We collect here the density of states near the Fermi level, mean nearest-neighbour distance and density of 11 crystals that contain niobium. Each value was computed with revPBE using GPAW.

| crystal | structure | DOS within 0.2 eV of the Fermi level (states/eV per atom) | mean nearest-neighbour distance (Å) | density (g/cm³) |
|---|---|---|---|---|
| NbAl2 | fluorite | 1.120 | 2.720 | 3.93 |
| NbP | zinc blende | 1.109 | 2.426 | 4.68 |
| NbP | rock salt | 0.768 | 2.543 | 6.25 |
| NbP | WC type | 0.264 | 2.553 | 6.36 |
| NbNiSi | half-Heusler | 0.971 | 2.465 | 6.47 |
| NbAs | rock salt | 0.929 | 2.646 | 7.52 |
| TiNbCo4 | F-43m | 1.472 | 2.509 | 8.21 |
| NbMo2 | P-3m1 | 0.554 | 2.770 | 9.51 |
| Nb4Cu3Ir | P4/mmm | 0.784 | 2.774 | 10.08 |
| Ta2NbVC2 | P3m1 | 0.361 | 2.159 | 10.88 |
| TaNbN | P3m1 | 0.407 | 2.181 | 11.56 |

The mean nearest-neighbour distance and the density do not appear to be related in any clear way in these data. The mean nearest-neighbour distance ranges from 2.159 Å for Ta2NbVC2 to 2.774 Å for Nb4Cu3Ir.